## Crystals of the NiAs type compared by lattice parameter c, maximum atomic spin moment and minimum optical phonon frequency

What follows is a table of 6 crystals of the NiAs type, each given with its lattice parameter c, maximum atomic spin moment and minimum optical phonon frequency. None of these figures was measured: they come from calculations with PBE, carried out in the unnamed code.

```
crystal  c (Å)  max. spin moment of an atom (μB)  min. optical phonon at Γ (cm⁻¹)
TiCu      4.72                              0.50                           122.15
CoSn      4.91                              0.91                           133.74
MnSb      5.60                              3.26                           113.58
CrSb      5.86                              2.80                           131.13
FeSe      5.90                              2.90                           104.99
MnSe      6.17                              4.04                            83.26
```

Crystals with a higher minimum optical phonon frequency tend, on the whole, to have a smaller maximum atomic spin moment. One departure from the rule concerns CoSn and TiCu. Although CoSn has the higher minimum optical phonon frequency (133.74 cm⁻¹, compared with 122.15 cm⁻¹), its maximum atomic spin moment of 0.91 μB is larger than the 0.50 μB of TiCu. Among these crystals, CoSn has the highest minimum optical phonon frequency, at 133.74 cm⁻¹, and MnSe the lowest, at 83.26 cm⁻¹.